# Point defects in crystals that contain zinc compared by maximum shift of a host atom, outward shift of the neighbours and defect formation energy

This brief covers 11 point defects in crystals that contain zinc. For each, it gives maximum shift of a host atom, outward shift of the neighbours and defect formation energy. The values come from PET-MAD-S 1.6 calculations run in UPET.

```
crystal    crystal structure                                                      defect  max. shift of a host atom (Å)  mean outward shift of neighbours (Å)  defect formation energy (eV)
Zn3Al2Pt3                 Pm                  Pt vacancy (site 2 of 3), cell of 31 atoms                           0.21                                -0.005                           1.7
CdZnS2                   R3m  Zn-on-S antisite (next to 3 Cd and 1 Zn), cell of 28 atoms                           0.61                                -0.064                           3.9
MgZn2            cubic Laves                         Zn-on-Mg antisite, cell of 24 atoms                           0.08                                -0.017                           1.0
RbZn4As3              P4/mmm                                Zn vacancy, cell of 31 atoms                           0.19                                -0.080                           1.4
LiZn2Au              Heusler                         Au-on-Zn antisite, cell of 32 atoms                           0.11                                 0.045                           0.1
Zn5TeSe3S               Imm2                  Se vacancy (site 2 of 3), cell of 29 atoms                           0.77                                -0.140                           4.1
ZnBe3SeO3                 Pm                                Zn vacancy, cell of 31 atoms                           0.24                                 0.153                           0.9
ZrZn2            cubic Laves                                Zn vacancy, cell of 23 atoms                           0.06                                -0.061                           2.2
MgZnO2                  P3m1           Mg-on-Zn antisite (site 2 of 2), cell of 32 atoms                           0.02                                -0.006                          -2.4
Zn6SeS5                   Cm            Se-on-S antisite (site 2 of 5), cell of 24 atoms                           0.08                                 0.069                           0.4
ZnPt5P                P4/mmm          Zn-on-Pt antisite (12-fold site), cell of 28 atoms                           0.06                                -0.018                          -0.2
```

The largest maximum shift of a host atom belongs to the Se vacancy in Zn5TeSe3S, at 0.77 Å. The smallest belongs to the Mg-on-Zn antisite in MgZnO2, at 0.02 Å. Sorting by defect formation energy roughly sorts by maximum shift of a host atom too. The crystals with a higher defect formation energy mostly show a larger maximum shift of a host atom. The trend fails for the Zn vacancy in ZrZn2 and the Zn vacancy in ZnBe3SeO3. By defect formation energy, the Zn vacancy in ZrZn2 is ahead: 2.2 eV against 0.9 eV. By maximum shift of a host atom, the result is smaller for the Zn vacancy in ZrZn2: 0.06 Å against 0.24 Å. Of the crystals listed, 3 contain sulfur. On average, their maximum shift of a host atom is 0.49 Å. For the others it is 0.12 Å. Each defect is neutral. Its energy counts atoms as exchanged with the pure elements.